**Calculated formation energy, net spin moment per atom outside the frozen 4f shells and volume per atom for crystals of space group Immm that contain silicon**

For 8 crystals of space group Immm that contain silicon, the formation energy, net spin moment per atom outside the frozen 4f shells and volume per atom given here were computed at the PBE level using VASP. The mean atomic mass column follows from the formula of each crystal and is included for reference.

| crystal | formation energy (eV/atom) | mean atomic mass (u) | net moment per atom, without frozen 4f (μB) | volume per atom (Å³) |
|---|---|---|---|---|
| Tb3Mn4Si2Ge2 | -0.415 | 81.6 | 0.989 | 18.42 |
| Tb2HoCo4Si4 | -0.649 | 75.5 | 0.015 | 15.80 |
| Pr3Co4Si4 | -0.466 | 70.1 | 0.086 | 17.26 |
| LaTm2Co4Si4 | -0.685 | 75.0 | 0.001 | 16.71 |
| Ho3Ga2Fe4Si2 | -0.417 | 83.1 | 0.671 | 16.95 |
| DyFe6Ni4Si2 | -0.293 | 60.7 | 1.145 | 12.45 |
| DyFeSi2 | -0.581 | 68.6 | 0.000 | 16.43 |
| Ho9Fe5Si8 | -0.614 | 90.4 | 0.000 | 18.56 |

The volume per atom is largest for Ho9Fe5Si8 and smallest for DyFe6Ni4Si2, with values of 18.56 Å³ and 12.45 Å³ respectively. In general, the volume per atom rises with the mean atomic mass, though not in every case. The trend does not hold for Tb2HoCo4Si4 and Pr3Co4Si4. Although the mean atomic mass of Tb2HoCo4Si4 is higher (75.5 u compared with 70.1 u), its volume per atom of 15.80 Å³ is smaller than the 17.26 Å³ of Pr3Co4Si4.